Below are calculated formation energy and density for 8 crystals of space group Pnma. The values come from PET-MAD-S 1.6 calculations run in UPET.

| crystal | formation energy (eV/atom) | density (g/cm³) |
|---|---|---|
| SrF2 | −4.244 | 4.7 |
| TiSe | −1.270 | 6.0 |
| ZrSi | −0.997 | 5.6 |
| ZrGa | −0.743 | 6.9 |
| PtSi | −0.694 | 12.2 |
| RuP | −0.628 | 8.1 |
| PdSi | −0.506 | 7.6 |
| GaAu | −0.209 | 12.4 |

The highest formation energy belongs to GaAu and the lowest formation energy to SrF2. Crystals with a higher density tend to have a higher formation energy as well. The trend does not hold for PtSi compared with PdSi. With a density of 12.2 g/cm³ against 7.6 g/cm³, PtSi still has the lower formation energy, −0.694 eV/atom against −0.506 eV/atom.